## Computed density of states near the Fermi level, degree of spin polarisation near the Fermi level and net spin moment per atom of crystals of four elements

The density of states near the Fermi level, degree of spin polarisation near the Fermi level and net spin moment per atom of 15 crystals of four elements were determined by TPSS calculations in VASP 6.6.1 and are presented below. All calculations were performed on structures previously relaxed at the PBE level.

```
crystal      structure  DOS within 0.2 eV of the Fermi level (states/eV per atom)  degree of spin polarisation (%)  net moment per atom (μB)
Fe2Co2NiPd      P4/mmm                                                      0.834                            66.68                       1.7
Fe2Co3Ni2Pd       Pmm2                                                      0.723                            57.78                       1.5
Fe5NiGeSn         Amm2                                                      0.615                            10.20                       1.5
Mn2CdFe4Ge        R-3m                                                      1.246                             7.98                       1.4
Mn2GaFeC        P4/mmm                                                      0.886                            21.62                       0.9
Pr2VCrO6        P4/mmm                                                      0.632                            95.81                       0.9
La2VCrO6        P4/mmm                                                      0.289                            71.99                       0.5
Mn2FeSiC        P4/mmm                                                      0.766                            29.93                       0.5
BaRu2PbO6         Imm2                                                      0.302                            66.83                       0.4
La2AlFeO6       P4/mmm                                                      0.263                            57.44                       0.2
LaMn2Ge2C       P4/mmm                                                      0.608                             7.92                       0.2
TiRuPb2O6       P4/mmm                                                      0.281                            13.61                       0.1
AlCoRuSn          P4mm                                                      0.298                            20.63                       0.1
NbRuPb2O6       P4/mmm                                                      0.247                            67.29                       0.1
La2AlRuO6       P4/mmm                                                      0.222                            57.68                       0.1
```

The density of states near the Fermi level ranges from 0.222 states/eV per atom for La2AlRuO6 to 1.246 states/eV per atom for Mn2CdFe4Ge. In general, the net spin moment per atom is larger where the density of states near the Fermi level is higher, although the relation is not strict. One departure from the trend concerns Mn2GaFeC and Fe2Co3Ni2Pd: the density of states near the Fermi level of Mn2GaFeC is higher (0.886 states/eV per atom versus 0.723 states/eV per atom), yet its net spin moment per atom (0.9 μB) is smaller than that of Fe2Co3Ni2Pd (1.5 μB). Another deviation is found for Mn2FeSiC relative to Fe5NiGeSn. Despite a higher density of states near the Fermi level (0.766 states/eV per atom versus 0.615 states/eV per atom), Mn2FeSiC has a net spin moment per atom of 0.5 μB, which is smaller than the 1.5 μB obtained for Fe5NiGeSn. A similar density of states near the Fermi level does not imply a similar net spin moment per atom, as the case of Fe5NiGeSn (0.615 states/eV per atom, 1.5 μB) and LaMn2Ge2C (0.608 states/eV per atom, 0.2 μB) shows.